The following table gathers 14 point defects in crystals that contain oxygen, together with their change in volume per atom and distance to the site's neighbours as calculated at the r2SCAN+SOC level in the unnamed code.

```json
[
  {"crystal": "ScNbO4", "crystal structure": "P2/c", "defect": "25% V", "change in volume (%)": -2.2, "mean distance to neighbours (Å)": 1.92},
  {"crystal": "CoPtO2", "crystal structure": "R-3m", "defect": "Al-doped, cell of 28 atoms", "change in volume (%)": -0.6, "mean distance to neighbours (Å)": 1.92},
  {"crystal": "Ta2O5", "crystal structure": "Pmmn", "defect": "25% V", "change in volume (%)": -3.2, "mean distance to neighbours (Å)": 1.93},
  {"crystal": "Ga2O3", "crystal structure": "C2/m", "defect": "Hf-doped, cell of 30 atoms", "change in volume (%)": 4.6, "mean distance to neighbours (Å)": 2.09},
  {"crystal": "SrCuO2", "crystal structure": "P4/mmm", "defect": "Bi-doped, cell of 32 atoms", "change in volume (%)": 3.9, "mean distance to neighbours (Å)": 2.18},
  {"crystal": "TiSnPb2O6", "crystal structure": "P4mm", "defect": "In-doped, cell of 40 atoms", "change in volume (%)": 2.6, "mean distance to neighbours (Å)": 2.19},
  {"crystal": "LiTaO3", "crystal structure": "R3c", "defect": "Sb-doped, cell of 70 atoms", "change in volume (%)": 3.0, "mean distance to neighbours (Å)": 2.24},
  {"crystal": "SnO2", "crystal structure": "Pbcn", "defect": "Br-doped, cell of 24 atoms", "change in volume (%)": 8.4, "mean distance to neighbours (Å)": 2.52},
  {"crystal": "BiVO4", "crystal structure": "I4_1/a", "defect": "P-doped, cell of 24 atoms", "change in volume (%)": 3.4, "mean distance to neighbours (Å)": 2.54},
  {"crystal": "Al2O3", "crystal structure": "R-3c", "defect": "16.7% Br", "change in volume (%)": 32.8, "mean distance to neighbours (Å)": 2.69},
  {"crystal": "KNbO3", "crystal structure": "Amm2", "defect": "Sr-doped, cell of 30 atoms", "change in volume (%)": -1.5, "mean distance to neighbours (Å)": 2.78},
  {"crystal": "BaTiO3", "crystal structure": "P4mm", "defect": "12.5% Sr", "change in volume (%)": -1.0, "mean distance to neighbours (Å)": 2.80},
  {"crystal": "BaMoO3", "crystal structure": "cubic perovskite", "defect": "12.5% K", "change in volume (%)": -1.1, "mean distance to neighbours (Å)": 2.85},
  {"crystal": "Sc2SeO2", "crystal structure": "I4/mmm", "defect": "I-doped, cell of 25 atoms", "change in volume (%)": 2.1, "mean distance to neighbours (Å)": 3.40}
]
```

If you compare the distance to the site's neighbours with the change in volume per atom, you will not find a consistent pattern in this table.